This table lists 8 crystals that contain potassium with their shear modulus, formation energy, mean nearest-neighbour distance and bulk modulus. All values were calculated with SevenNet-l3i5 in SevenNet.

| crystal | shear modulus (GPa) | formation energy (eV/atom) | mean nearest-neighbour distance (Å) | bulk modulus (GPa) |
|---|---|---|---|---|
| RbKTa2O6 (C2/m) | 26.5 | -2.64 | 2.091 | 65 |
| Rb3KTa4O12 (Cm) | 26.1 | -2.63 | 2.097 | 63 |
| K8NbGaO8 (C2/m) | 8.8 | -1.50 | 2.235 | 23 |
| KYF4 (R-3m) | 26.9 | -3.75 | 2.326 | 49 |
| K2Na3F5 (R-3m) | 21.2 | -2.74 | 2.457 | 35 |
| KNaCo4Se4 (C2/m) | 13.5 | -0.47 | 2.526 | 39 |
| K2WCl6 (Fm-3m) | 3.8 | -1.41 | 2.652 | 11 |
| CsK3Br4 (Im-3m) | 6.7 | -1.78 | 3.602 | 15 |

As a tendency, shear modulus drops as formation energy grows. Entries with a higher formation energy generally show a lower shear modulus. For KNaCo4Se4 and CsK3Br4 the tendency is reversed: formation energy -0.47 eV/atom against -1.78 eV/atom, shear modulus 13.5 GPa against 6.7 GPa, so KNaCo4Se4 has the higher formation energy but the higher shear modulus. Of all entries, KNaCo4Se4 has the highest formation energy (-0.47 eV/atom) and KYF4 the lowest (-3.75 eV/atom).